For each of 9 single layers, the table gives the ionisation energy, electron affinity and band gap as calculated with PW91 in VASP 6.6.1. Each structure had first been relaxed with PBEsol.

| crystal | ionisation energy (eV) | electron affinity (eV) | band gap (eV) |
|---|---|---|---|
| HgGeI4 | 5.861 | 4.84 | 1.02 |
| MoSe2 | 5.361 | 3.78 | 1.58 |
| ZnGeI4 | 5.620 | 4.02 | 1.60 |
| In12TeSe10S | 5.975 | 4.24 | 1.74 |
| CdGeI4 | 5.858 | 3.87 | 1.99 |
| Al6Se5S | 5.986 | 3.91 | 2.08 |
| Al4Ga2Se5S | 5.994 | 3.81 | 2.18 |
| MgGeI4 | 5.811 | 3.35 | 2.46 |
| AlClO | 7.929 | 1.99 | 5.94 |

There is a general tendency for a larger band gap to be accompanied by a smaller electron affinity. Al6Se5S is an exception: its band gap is larger than that of MoSe2 (2.08 eV against 1.58 eV), yet its electron affinity is larger (3.91 eV against 3.78 eV). At 4.84 eV, the electron affinity of HgGeI4 is the largest in the table. The electron affinity of AlClO, at 1.99 eV, is the smallest.